Calculations with PBE in GPAW 26.7.0 yield the band gaps for 7 crystals of three elements. These values make up the table. The structures used here come from an earlier relaxation with PBEsol. No calculation enters the mean atomic mass. It is derived from the formula of each crystal.

| crystal | structure | band gap (eV) | mean atomic mass (u) |
|---|---|---|---|
| Li3VO4 | Pmn2_1 | 3.93 | 17.0 |
| AlB3P4 | P-4m2 | 0.52 | 22.9 |
| Si2GeN4 | I-42d | 3.34 | 26.4 |
| Hf3TiO8 | P-4m2 | 2.38 | 59.3 |
| SrAg2As2 | P4/nmm | 0.00 | 90.6 |
| RbGaTe2 | P6_3/mmc | 0.00 | 102.6 |
| Ge3Sn4Pb | Pm | 0.00 | 112.5 |

The mean atomic mass and the band gap broadly run in opposite directions. Si2GeN4 and AlB3P4 form an exception. The mean atomic mass of Si2GeN4 (26.4 u) is higher than that of AlB3P4 (22.9 u). Even so, the band gap of Si2GeN4 (3.34 eV) is larger than that of AlB3P4 (0.52 eV).